Crystals that contain nitrogen: minimum direct gaps

Below are calculated values of the minimum direct gaps for 9 crystals that contain nitrogen. The method throughout was HSE06@PBE, run in GPAW. The crystal structures had been relaxed beforehand with PBE. Mean atomic masses are worked out from the formulae alone and are not part of the computed results.

```
crystal          mean atomic mass (u)  minimum direct gap (eV)
Mg3In2N4 (C2/c)                  39.8                      1.1
Al3InN4 (P-6m2)                  31.5                      3.2
Ge2SnN4 (Imma)                   45.7                      1.5
AlN (NiAs type)                  20.5                      6.2
Ge5SnN8 (R-3m)                   42.4                      2.2
Li6Br3N (Fm-3m)                  29.5                      3.4
NaNO3 (R-3c)                     17.0                      5.4
HfSi2N4 (I-42d)                  41.5                      4.6
GaInN2 (I-42d)                   53.1                      1.3
```

Minimum direct gap runs from 1.1 eV for Mg3In2N4 up to 6.2 eV for AlN. On the whole, crystals with a higher mean atomic mass have a smaller minimum direct gap. The tendency is not without exceptions. It does not hold for Ge2SnN4 against Mg3In2N4: mean atomic mass 45.7 u against 39.8 u, but minimum direct gap 1.5 eV against 1.1 eV, so the minimum direct gap of Ge2SnN4 is larger. Likewise for HfSi2N4 and Al3InN4, where HfSi2N4 has the higher mean atomic mass of the two at 41.5 u (against 31.5 u for Al3InN4) but a minimum direct gap of 4.6 eV, which is larger than the 3.2 eV found for Al3InN4.